## Lattice parameter a and maximum zone-centre phonon frequency without LO shift for a set of crystals with the zinc-blende structure

All values in the table are calculated. They cover the lattice parameter a and maximum zone-centre phonon frequency without LO shift of 9 crystals with the zinc-blende structure and come from RPBE runs in VASP.

```
crystal   a (Å)  max. phonon at Γ, no LO shift (cm⁻¹)
SnC      5.1231                                 525.5
ZnO      4.6835                                 339.9
AlSb     6.2817                                 299.7
GaAs     5.8079                                 243.6
PtGe     5.6745                                 211.7
GaSb     6.2867                                 202.9
HfGe     6.1525                                 192.6
GePb     6.5272                                 159.8
InSb     6.7166                                 157.9
```

At the top end, InSb reaches a lattice parameter a of 6.7166 Å, and at the bottom end ZnO has 4.6835 Å. On the whole, the maximum zone-centre phonon frequency without LO shift is lower where the lattice parameter a is larger. Not every pair fits. AlSb has a lattice parameter a of 6.2817 Å and PtGe one of 5.6745 Å, yet the maximum zone-centre phonon frequency without LO shift of AlSb (299.7 cm⁻¹) is higher than that of PtGe (211.7 cm⁻¹). In AlSb 6.2817 Å, GaSb 6.2867 Å, InSb 6.7166 Å, where one element moves down its group, the lattice parameter a goes up at every step.